The table below lists the lattice parameter a and minimum direct gap of 6 crystals of space group P3m1, all calculated with r2SCAN+D3(BJ)+SOC in the unnamed plane-wave code.

| crystal | a (Å) | minimum direct gap (eV) |
|---|---|---|
| Zn3CdTe2Se2 | 4.20 | 0.2 |
| MgZn3Te2Se2 | 4.18 | 0.7 |
| In4TeSeS2 | 4.02 | 0.3 |
| Ga4TeSeS2 | 3.76 | 0.5 |
| Al4TeSeS2 | 3.74 | 1.5 |
| Hf2Se3S | 3.72 | 1.4 |

The minimum direct gap ranges from 0.2 eV for Zn3CdTe2Se2 up to 1.5 eV for Al4TeSeS2. As a rule, though not without exceptions, the crystals whose minimum direct gap is larger are those whose lattice parameter a is smaller. You can see an exception in MgZn3Te2Se2 and In4TeSeS2: MgZn3Te2Se2 has the larger minimum direct gap of the two, 0.7 eV compared with 0.3 eV, and still its lattice parameter a (4.18 Å) is larger than that of In4TeSeS2 (4.02 Å). In Al4TeSeS2 1.5 eV, Ga4TeSeS2 0.5 eV, In4TeSeS2 0.3 eV, where only one element changes down a group of the periodic table, each step brings a lower minimum direct gap.